Below are 7 crystals of three elements. For each, the longitudinal speed of sound, volume per atom, elastic constant C12 and elastic constant C11 are given. The values come from PET-MAD-S 1.6 calculations in UPET 0.3.1.

```
crystal          structure  longitudinal speed of sound (km/s)  volume per atom (Å³)  C12 (GPa)  C11 (GPa)
RbHgCl3   cubic perovskite                                3.34                29.597       20.8         56
Li3TlSe3             Pm-3m                                3.83                24.502       18.3         76
AlGa4Sb5               R3m                                4.06                29.035       30.6         92
Ca3PI3               Pm-3m                                4.08                33.637       10.7         78
Nb6AlPb               Pm-3                                4.94                18.439       89.3        228
GaInP2                P3m1                                5.23                22.949       49.9        123
TiAl2Cu             P4/mmm                                6.64                14.377       54.3        196
```

The largest volume per atom belongs to Ca3PI3, at 33.637 Å³. The smallest volume per atom belongs to TiAl2Cu, at 14.377 Å³. There is a negative tendency. Where the volume per atom is larger, the elastic constant C12 is mostly lower. An exception: RbHgCl3 has a larger volume per atom than Li3TlSe3 (29.597 Å³ against 24.502 Å³). Its elastic constant C12 is higher all the same (20.8 GPa against 18.3 GPa). The mean volume per atom is 20.617 Å³ for the 3 crystals that contain aluminium, and 27.671 Å³ for the rest.